## Poisson's ratio, longitudinal speed of sound and bulk modulus across crystals of space group P3m1 that contain palladium

We calculate the Poisson's ratio, longitudinal speed of sound and bulk modulus of 8 crystals of space group P3m1 that contain palladium with PET-OMat-S, running UPET 0.3.1, and collect the results in this table.

| crystal | Poisson's ratio | longitudinal speed of sound (km/s) | bulk modulus (GPa) |
|---|---|---|---|
| FePdPt | 0.312 | 4.370 | 165.80 |
| InAgAuPd | 0.404 | 3.097 | 87.78 |
| CoCuPdSn | 0.441 | 3.660 | 99.22 |
| InAuPd2 | 0.399 | 3.452 | 112.97 |
| InAuPdSb | 0.398 | 3.183 | 79.31 |
| In3NiPd | 0.311 | 4.014 | 88.93 |
| CoPdPt | 0.315 | 4.555 | 186.85 |
| NiAuPdSn | 0.420 | 3.347 | 98.07 |

CoPdPt has the highest bulk modulus in the table, at 186.85 GPa, and InAuPdSb has the lowest, at 79.31 GPa. A higher longitudinal speed of sound generally goes with a higher bulk modulus in this table. In3NiPd and InAuPd2 run against this tendency: In3NiPd has the higher longitudinal speed of sound (4.014 km/s against 3.452 km/s), yet its bulk modulus is lower (88.93 GPa against 112.97 GPa).